## Minimum direct gap, formation energy, effective hole mass and volume per atom of crystals that contain caesium

Each row gives one of 9 crystals that contain caesium, with the minimum direct gap, formation energy, effective hole mass and volume per atom calculated with LDA in GPAW.

```
crystal,minimum direct gap (eV),formation energy (eV/atom),hole mass (mₑ),volume per atom (Å³)
Cs2Pb2Br3Cl3 (Cm),1.43,-1.5871,0.177,36.15
CsRbMgSe2 (P-4m2),1.73,-0.8732,2.115,32.95
CsPbBr2F (P4/mmm),1.40,-1.8857,0.153,32.16
CsTlCl3 (Fm-3m),1.11,-1.4936,0.469,31.29
CsNaMgSe2 (P-4m2),1.61,-0.8272,1.152,30.53
CsBiS2 (R-3m),1.49,-0.9048,0.646,28.71
CsYS2 (R-3m),2.37,-2.0360,0.528,27.02
CsLiSe (P4/nmm),2.15,-1.2658,0.891,26.56
CsLuS2 (R-3m),2.38,-1.9683,0.461,25.77
```

As a rule, the minimum direct gap is smaller where the volume per atom is larger, with some exceptions. Compared with CsTlCl3, Cs2Pb2Br3Cl3 has the larger volume per atom (36.15 Å³ against 31.29 Å³) and still the larger minimum direct gap (1.43 eV against 1.11 eV). The 3 crystals that contain sulfur have a mean volume per atom of 27.17 Å³. The others average 31.61 Å³.